Crystals that contain chlorine compared by volume per atom, longitudinal speed of sound, bulk modulus and minimum direct gap

The volume per atom, longitudinal speed of sound, bulk modulus and minimum direct gap listed here for 6 crystals that contain chlorine are calculated values (AM05, SIESTA 5.4.2).

```
crystal    structure  volume per atom (Å³)  longitudinal speed of sound (km/s)  bulk modulus (GPa)  minimum direct gap (eV)
LiBiCl6          R-3                  24.5                                 2.7               17.54                    0.223
PbClF         P4/nmm                  20.4                                 3.5               56.86                    3.379
BaClF         P4/nmm                  23.4                                 4.0               47.01                    5.814
SnClF         P4/nmm                  19.5                                 4.1               54.06                    2.759
Na3Li2Cl5       C2/m                  20.6                                 4.7               24.78                    5.378
CaClF         P4/nmm                  17.1                                 5.5               55.18                    5.768
```

- A higher longitudinal speed of sound generally goes with a smaller volume per atom here, though not in every case.
- An exception: BaClF has a higher longitudinal speed of sound than PbClF (4.0 km/s against 3.5 km/s), yet its volume per atom is larger (23.4 Å³ against 20.4 Å³).
- Of all entries, CaClF reaches the highest longitudinal speed of sound, 5.5 km/s, while LiBiCl6 has the lowest longitudinal speed of sound, 2.7 km/s.